PBE+D3(BJ) calculations in VASP gave the layer spacing, energy above the bulk, effective hole mass and mean nearest-neighbour distance listed here for 10 sheets that contain tungsten.

```
crystal,form,layer spacing (Å),energy above the bulk (J/m²),hole mass (mₑ),mean nearest-neighbour distance (Å)
WMoSe4,3 layers,6.394,0.59,0.9,2.53
W2TeS3,2 layers,6.433,0.65,1.7,2.46
W3TeS5,2 layers,6.392,0.59,1.5,2.44
W2SeS3,3 layers,6.184,0.61,0.8,2.43
W3MoTeS7,2 layers,6.264,0.57,1.2,2.43
WMoSeS3,3 layers,6.162,0.59,1.0,2.42
WS2,4 layers,6.059,0.59,0.6,2.41
W2MoS6,2 layers,6.054,0.57,1.1,2.40
WMo2S6,2 layers,6.040,0.56,1.1,2.40
WMoO4,2 layers,5.031,0.47,0.5,2.04
```

Energy above the bulk and layer spacing mostly rise together: a higher energy above the bulk usually means a larger layer spacing. Not all crystals follow this. WS2 has a higher energy above the bulk than W3MoTeS7 (0.59 J/m² against 0.57 J/m²) but a smaller layer spacing (6.059 Å against 6.264 Å). A further exception: with 0.61 J/m² against 0.59 J/m², W2SeS3 has a higher energy above the bulk than WMoSe4, yet a smaller layer spacing (6.184 Å against 6.394 Å). The 6 crystals that contain molybdenum have a mean energy above the bulk of 0.56 J/m², the others one of 0.61 J/m². Of all entries, W2TeS3 has the highest energy above the bulk (0.65 J/m²) and WMoO4 the lowest energy above the bulk (0.47 J/m²).